Listed are 6 crystals of space group Pm-3m with their elastic constant C12, Poisson's ratio and volume per atom, as calculated with AM05 in SIESTA.

| crystal | C12 (GPa) | Poisson's ratio | volume per atom (Å³) |
|---|---|---|---|
| Ta3MoC4 | 131.12 | 0.2334 | 10.729 |
| TiO | 175.34 | 0.3806 | 11.000 |
| NbO | 101.80 | 0.2477 | 12.288 |
| Y3InN | 42.76 | 0.1986 | 21.776 |
| Ba3GeO | 20.66 | 0.2292 | 30.652 |
| Ba3SnO | 23.40 | 0.2215 | 32.093 |

In most cases, the volume per atom decreases as the elastic constant C12 increases. TiO departs from this. Its elastic constant C12 is higher than that of Ta3MoC4 (175.34 GPa against 131.12 GPa), yet its volume per atom is larger (11.000 Å³ against 10.729 Å³). Of the crystals listed, Ba3SnO has the largest volume per atom (32.093 Å³) and Ta3MoC4 the smallest volume per atom (10.729 Å³).